Computed effective electron mass and band gap for a set of crystals that contain silicon

This table collects the calculated effective electron mass and band gap of 8 crystals that contain silicon. VASP serves for all calculations, which use r2SCAN+rVV10. All calculations use structures that we first relax with PBEsol.

```
crystal   structure  electron mass (mₑ)  band gap (eV)
ZrSiO4     P2_12_12                 1.0            3.6
HfSi3O8          C2                 0.6            5.6
ZrSiC2          R3m                 0.5            1.2
Si2GeN4         R3m                 0.4            3.1
ZrSi3O8          C2                 0.6            5.6
Si3Ge3N8         C2                 0.4            3.5
SiGe5N8        R-3m                 0.4            2.7
Si9Ge           R3m                 0.3            0.7
```

Averaged over the 3 crystals that contain oxygen, the band gap is 4.9 eV. The other crystals give a mean of 2.2 eV. A larger effective electron mass mostly goes with a larger band gap in this set. Compared with Si2GeN4, ZrSiC2 has a larger effective electron mass (0.5 mₑ against 0.4 mₑ), yet a smaller band gap (1.2 eV against 3.1 eV), contrary to the trend.